The density of states near the Fermi level, formation energy and volume per atom shown here for 10 crystals that contain selenium were obtained by calculation, with LDA as the method and SIESTA as the program. Unlike the other columns, the mean atomic mass needs no calculation beyond the chemical formula.

| crystal | DOS within 0.2 eV of the Fermi level (states/eV per atom) | formation energy (eV/atom) | volume per atom (Å³) | mean atomic mass (u) |
|---|---|---|---|---|
| Ni2SeO (R-3m) | 0.850 | -0.357 | 11.201 | 53.1 |
| Ti2NbSe6 (C2/m) | 0.455 | -1.107 | 20.200 | 73.6 |
| NaGaTeSe (R3m) | 0.811 | -0.178 | 26.765 | 74.8 |
| TiTaSe2S2 (C2/m) | 0.426 | -1.242 | 19.259 | 75.1 |
| CrCdSe2 (R3m) | 0.509 | -0.150 | 25.049 | 80.6 |
| TaNbSe8 (P422) | 0.259 | -0.552 | 22.110 | 90.6 |
| GaAgTeSe (Pm) | 0.392 | -0.172 | 21.990 | 96.0 |
| MoPbSe4 (P3m1) | 0.713 | -0.113 | 22.453 | 103.2 |
| BiSbSe3 (Immm) | 0.530 | -0.126 | 26.304 | 113.5 |
| Pt3Te2Se4 (P3m1) | 0.327 | -0.313 | 21.161 | 128.5 |

- The largest volume per atom in the table belongs to NaGaTeSe, at 26.765 Å³, and the smallest to Ni2SeO, at 11.201 Å³.
- There is a tendency here: where the volume per atom is larger, the formation energy is mostly higher as well.
- One exception is NaGaTeSe compared with MoPbSe4. Although the volume per atom of NaGaTeSe is larger, at 26.765 Å³ against 22.453 Å³, its formation energy of -0.178 eV/atom is lower than the -0.113 eV/atom of MoPbSe4.

Whether all of these crystals can be made is not something such calculations reveal. Some of them exist only on paper.